We calculated the elastic constant C13, minimum optical phonon frequency, elastic constant C11 and density of 15 crystals of space group R3m with Stillinger-Weber, using LAMMPS, and collected the results in this table.

| crystal | C13 (GPa) | min. optical phonon at Γ (cm⁻¹) | C11 (GPa) | density (g/cm³) |
|---|---|---|---|---|
| Zn7Se2S5 | 61.9 | 35 | 123.3 | 4.5 |
| Zn4HgTe5 | 34.4 | 27 | 78.8 | 6.2 |
| Cd4HgSe4S | 31.6 | 37 | 97.5 | 6.1 |
| Zn3HgSeS3 | 59.5 | 98 | 134.9 | 5.4 |
| Cd4Te2SeS | 29.3 | 42 | 82.0 | 5.7 |
| Zn2Cd3Te3S2 | 39.5 | 36 | 89.2 | 5.5 |
| Cd4HgSe5 | 31.2 | 35 | 93.9 | 6.2 |
| Zn3Hg5Se7S | 39.5 | 18 | 98.1 | 7.2 |
| Cd2Hg3Te2Se3 | 32.2 | 27 | 75.1 | 7.2 |
| Zn2Cd3SeS4 | 42.8 | 49 | 126.6 | 4.8 |
| Hg5TeSe2S2 | 40.0 | 26 | 76.8 | 8.1 |
| ZnCd7Te4S4 | 34.7 | 24 | 84.5 | 5.5 |
| Cd2Hg2Te3Se | 29.8 | 30 | 71.4 | 7.0 |
| Cd2Hg3Se2S3 | 37.9 | 33 | 97.5 | 6.9 |
| CdHg4Te4Se | 30.8 | 24 | 67.9 | 7.7 |

Zn7Se2S5 comes out on top for elastic constant C13 with 61.9 GPa, while Cd4Te2SeS sits at the bottom with 29.3 GPa. There is a general tendency here: the elastic constant C11 is mostly higher where the elastic constant C13 is higher. Not every pair fits. The elastic constant C13 of Hg5TeSe2S2 is higher than that of Cd4HgSe4S (40.0 GPa against 31.6 GPa), and still the elastic constant C11 of Hg5TeSe2S2 is lower (76.8 GPa against 97.5 GPa). For the 10 crystals that contain cadmium, the mean elastic constant C13 comes to 34.0 GPa. The remaining crystals average 47.1 GPa.